Calculated net spin moment per atom outside the frozen 4f shells, formation energy and volume per atom of crystals that contain cobalt

This section turns to 10 crystals that contain cobalt, whose net spin moment per atom outside the frozen 4f shells, formation energy and volume per atom were computed with PBE as implemented in VASP 6.6.1 and are listed in the table that follows. The mean atomic mass listed in the table is not a result of the calculations but follows directly from the chemical formula.

```
crystal                net moment per atom, without frozen 4f (μB)  formation energy (eV/atom)  volume per atom (Å³)  mean atomic mass (u)
Tb6Y4Al3Co (P6_3/mmc)                                        0.000                      -0.248                  27.0                103.51
CsHoCoSe3 (Cmcm)                                             0.000                      -1.425                  30.2                 98.95
Tm2Al2CoGe4 (Cmce)                                           0.000                      -0.455                  17.7                 82.36
LiDyCo (Pnma)                                                0.000                       0.015                  17.8                 76.12
NdCo4Si2 (P4_2/mnm)                                          0.002                      -0.464                  13.6                 62.31
TmIn7Co2 (I4/mmm)                                            0.033                      -0.114                  21.8                109.05
Sm2Co7AsP3 (Pmn2_1)                                          0.070                      -0.763                  13.6                 67.78
DyCo4P2 (P4_2/mnm)                                           0.243                      -0.763                  12.6                 65.74
TmFe2Co2C (Cmm2)                                             0.808                      -0.185                  12.1                 68.42
PrNdCo10 (Pmmm)                                              1.193                      -0.024                  14.3                 72.87
```

In most cases, a crystal whose net spin moment per atom outside the frozen 4f shells is larger than that of another has the smaller volume per atom of the two, though some pairs depart from this pattern. TmIn7Co2 runs against this tendency: its net spin moment per atom outside the frozen 4f shells of 0.033 μB is larger than that of Tm2Al2CoGe4 (0.000 μB), yet its volume per atom, 21.8 Å³, is larger than the 17.7 Å³ found for Tm2Al2CoGe4.

It should be kept in mind that such calculations do not establish whether every one of these crystals can be synthesised, and some are known only as hypothetical structures.